**Crystals of three elements: mean nearest-neighbour distance and density**

For 7 crystals of three elements, the table gives mean nearest-neighbour distance and density as calculated with PET-OMat-S+D3(BJ) in UPET. The formula alone fixes the mean atomic mass, so it is not a result of the calculations.

| crystal | structure | mean nearest-neighbour distance (Å) | density (g/cm³) | mean atomic mass (u) |
|---|---|---|---|---|
| BaNaBi | P-62m | 3.390 | 5.7 | 123.1 |
| ZnBeSe2 | P3m1 | 2.280 | 4.9 | 58.1 |
| Ga4Se3S | Pm | 2.427 | 4.8 | 68.5 |
| ZnCd2S3 | Cmc2_1 | 2.402 | 4.6 | 64.4 |
| LiInSe2 | I-42d | 2.527 | 4.5 | 69.9 |
| Sc2AlN3 | C2/c | 2.122 | 4.3 | 26.5 |
| Na3VO4 | I-42m | 1.951 | 2.6 | 23.0 |

The mean nearest-neighbour distance is largest for BaNaBi and smallest for Na3VO4, at 3.390 Å and 1.951 Å. The order by mean atomic mass and the order by mean nearest-neighbour distance agree without exception.